### A table of Fermi velocity, formation energy and volume per atom for crystals of space group F-43m

For 7 crystals of space group F-43m, the Fermi velocity, formation energy and volume per atom were calculated with vdW-DF-cx using SIESTA 5.4.2, and the results are given below.

```
crystal	mean Fermi velocity (×10⁵ m/s)	formation energy (eV/atom)	volume per atom (Å³)
TaRhWMo	3.10	-0.04	15.700
TaIrWMo	3.61	-0.09	15.781
TaRuWMo	3.96	-0.09	15.601
Li2InNi	6.62	-0.15	14.891
Li2InAg	10.30	-0.28	17.699
Li2InPd	8.81	-0.44	16.288
Li2InPt	8.73	-0.51	16.125
```

As a tendency, the volume per atom increases with the Fermi velocity, so crystals with a higher Fermi velocity mostly show a larger volume per atom. Li2InNi and TaRhWMo break the pattern. The Fermi velocity is 6.62 ×10⁵ m/s for Li2InNi and 3.10 ×10⁵ m/s for TaRhWMo, yet the volume per atom of Li2InNi, 14.891 Å³, is smaller than the 15.700 Å³ of TaRhWMo. The volume per atom of Li2InAg, 17.699 Å³, is the largest value in the table, and that of Li2InNi, 14.891 Å³, is the smallest. The volume per atom does not change in one direction along the series Li2InNi 14.891 Å³, Li2InPd 16.288 Å³, Li2InPt 16.125 Å³, although only one element moves down its group.